Using UPET at the PET-OMat-S level, we have calculated the surface energy and mean nearest-neighbour distance of 8 films with (001) faces. The results are collected in the table below.

| crystal | crystal structure | film | surface energy (J/m²) | mean nearest-neighbour distance (Å) |
|---|---|---|---|---|
| Te(001) | Pm-3m | 6.4 Å | 0.2 | 3.204 |
| BaCl2(001) | Pnma | 14.0 Å | 0.2 | 3.099 |
| PtSn4(001) | Ccce | 9.8 Å | 0.5 | 2.710 |
| IrTe2(001) | C2/m | 9.0 Å | 0.7 | 2.612 |
| CoNi2Si6(001) | Immm | 11.4 Å | 1.3 | 2.313 |
| TiO2(001) | P4_2/mnm | 7.4 Å | 1.5 | 1.885 |
| HfC(001) | rock salt | 20.9 Å | 1.7 | 2.291 |
| Ni2Si(001) | Pnma | 3.5 Å | 2.0 | 2.289 |

Of the crystals considered, Te(001) has the largest mean nearest-neighbour distance, at 3.204 Å, whereas TiO2(001) has the smallest, at 1.885 Å. In broad terms, the mean nearest-neighbour distance tends to be smaller where the surface energy is higher. HfC(001) and TiO2(001) run counter to this tendency. The surface energy of HfC(001) (1.7 J/m²) exceeds that of TiO2(001) (1.5 J/m²), whereas the mean nearest-neighbour distance of HfC(001) (2.291 Å) is larger than that of TiO2(001) (1.885 Å).